For each of 14 crystals of space group R3m, the table shows the band gap, elastic constant C11, elastic constant C12 and shear modulus. These figures were computed with GFN1-xTB, using tblite.

```
crystal    band gap (eV)  C11 (GPa)  C12 (GPa)  shear modulus (GPa)
Si4GeSnN8           2.85        424       94.3                162.4
Ge3C                0.00        118       87.2                 28.9
Si4GePbN8           1.82        397       92.1                143.9
TaSi4C5             0.00        340      121.4                 96.5
Si2Ge7Sn            0.00        109       48.5                 30.1
GaB4P2N3            0.79        314      127.6                113.3
B5P3N2              0.80        403      134.5                149.6
NbMoS4              0.00        132       41.4                 19.7
Si2PbN4             1.23        328       86.5                113.5
WS2                 1.83        207       40.0                 38.6
Si7Ge3              0.42        144       52.8                 42.8
AlB4As4N            1.07        315       69.3                103.0
Si6GeSn             0.00        136       60.9                 36.9
Si3Ge3SnC           0.00        132       61.9                 26.7
```

The band gap mostly follows the shear modulus. A higher shear modulus usually comes with a larger band gap. Compare GaB4P2N3 with WS2. With 113.3 GPa against 38.6 GPa, GaB4P2N3 has the higher shear modulus. Its band gap, however, is smaller, at 0.79 eV against 1.83 eV. Likewise, B5P3N2 has a higher shear modulus than Si2PbN4 (149.6 GPa against 113.5 GPa), while its band gap is smaller (0.80 eV against 1.23 eV). Crystals that contain nitrogen, 6 in all, average 1.43 eV in band gap, against 0.28 eV for the rest.